Table of effective hole mass and formation energy for crystals of space group P3m1

We now look at 14 crystals of space group P3m1. Their effective hole mass and formation energy, as given below, come from r2SCAN calculations carried out in GPAW 26.7.0. The mean atomic mass is simply worked out from the formula, so it is not a result of the calculations.

| crystal | mean atomic mass (u) | hole mass (mₑ) | formation energy (eV/atom) |
|---|---|---|---|
| SrAlGeH | 47 | 5.50 | -0.6064 |
| GaAlAs2 | 62 | 0.22 | -0.5359 |
| Ga3AlAs4 | 67 | 0.18 | -0.4918 |
| Zn3Te2Se | 88 | 0.24 | -0.6418 |
| MgCdSe2 | 74 | 0.51 | -1.1116 |
| Ga3InAs4 | 78 | 0.14 | -0.4081 |
| Zn3HgTe4 | 113 | 0.24 | -0.4617 |
| Al2Ga2SbAs3 | 67 | 0.18 | -0.4468 |
| ZnCdO2 | 52 | 0.30 | -1.3425 |
| Ge2SnTe2Se | 100 | 0.20 | -0.1532 |
| ZrCdN2 | 58 | 0.45 | -0.9285 |
| Zn5PbS6 | 61 | 0.57 | -0.8791 |
| Zn5Cd3S8 | 58 | 0.64 | -0.9048 |
| Mg2HgPbSe4 | 97 | 0.36 | -0.8869 |

There is a general tendency for the effective hole mass to be smaller in crystals whose formation energy is higher. An exception appears with SrAlGeH and ZnCdO2. The effective hole mass of SrAlGeH is larger (5.50 mₑ, against 0.30 mₑ for ZnCdO2), even though SrAlGeH has the higher formation energy (-0.6064 eV/atom, against -1.3425 eV/atom). SrAlGeH has the largest effective hole mass of the table, 5.50 mₑ. At the other end is Ga3InAs4, with 0.14 mₑ.